Calculations with PBE+D3(BJ) in CP2K 2026.2 were carried out for 9 crystals of two elements. The table lists the resulting effective electron mass, volume per atom and formation energy.

| crystal | structure | electron mass (mₑ) | volume per atom (Å³) | formation energy (eV/atom) |
|---|---|---|---|---|
| SiC | zinc blende | 0.3 | 10.250 | −0.33 |
| Ba3Si2 | P4_32_12 | 1.5 | 32.844 | −0.36 |
| SnS2 | CdI2 type | 0.4 | 22.422 | −0.46 |
| GaSe | P-6m2 | 0.1 | 24.628 | −0.59 |
| Ba3Ge2 | P4_32_12 | 0.6 | 34.803 | −0.60 |
| GeO2 | P3_221 | 0.4 | 13.716 | −1.53 |
| AlN | wurtzite | 0.3 | 10.382 | −1.55 |
| SrCl2 | fluorite | 0.4 | 28.539 | −2.65 |
| SiO2 | rutile | 0.5 | 7.914 | −2.65 |

The volume per atom did not follow the formation energy in any evident way.